## Maximum atomic spin moment and formation energy for crystals that contain sodium

We calculated the maximum atomic spin moment and formation energy for 8 crystals that contain sodium with PBE+U in VASP 6.6.1, and the results are listed below.

```
crystal,structure,max. spin moment of an atom (μB),formation energy (eV/atom)
Na2LuCoF7,Imma,2.8,-3.369
NaCrSi3O8,Pc,2.9,-2.886
NaNbV3O9,Pmn2_1,1.1,-2.582
NaCdNi2F7,Imma,1.8,-2.515
Na2MgV2O7,P-42_1m,0.0,-2.497
NaLi3Mn4O8,C2/m,3.9,-2.088
NaLiMn2O4,Imma,4.3,-1.936
NaNi4F13,I-4,2.2,-1.859
```

The formation energy runs from -3.369 eV/atom for Na2LuCoF7 up to -1.859 eV/atom for NaNi4F13. The maximum atomic spin moment does not follow the formation energy in any clear way for these crystals.